Listed are 12 crystals that contain arsenic with their maximum atomic spin moment and density of states near the Fermi level, all calculated with LDA as implemented in CP2K. Before these calculations, all structures had been relaxed with PBEsol.

| crystal | max. spin moment of an atom (μB) | DOS within 0.2 eV of the Fermi level (states/eV per atom) |
|---|---|---|
| VMnAs (P4/nmm) | 0.000 | 1.08 |
| CrFeAs2 (P-3m1) | 0.000 | 1.57 |
| CaCo2As2 (I4/mmm) | 0.641 | 0.56 |
| Co2As (P4/nmm) | 0.691 | 1.26 |
| V2Al3As3 (R32) | 1.313 | 0.57 |
| MnGaFeAs (P2_1) | 2.113 | 0.67 |
| KCrAs (P4/nmm) | 2.230 | 0.83 |
| V2In3As3 (R32) | 2.316 | 0.53 |
| Mg3V2As3 (R32) | 2.422 | 0.48 |
| Cr2SbAs (Pmn2_1) | 2.759 | 0.52 |
| Cr2Cu2AsP (P4mm) | 2.827 | 0.47 |
| Mn3CuAs2 (P4mm) | 3.392 | 0.67 |

Where the maximum atomic spin moment is larger, the density of states near the Fermi level is mostly lower. KCrAs and CaCo2As2 go against this tendency: KCrAs has the larger maximum atomic spin moment (2.230 μB against 0.641 μB), yet its density of states near the Fermi level is higher (0.83 states/eV per atom against 0.56 states/eV per atom). The comparison of Mn3CuAs2 with V2In3As3 gives one more exception. Although Mn3CuAs2 has the larger maximum atomic spin moment of the two, 3.392 μB against 2.316 μB, its density of states near the Fermi level of 0.67 states/eV per atom is higher than the 0.53 states/eV per atom found for V2In3As3. CrFeAs2 has the highest density of states near the Fermi level in the table (1.57 states/eV per atom), and Cr2Cu2AsP has the lowest density of states near the Fermi level (0.47 states/eV per atom).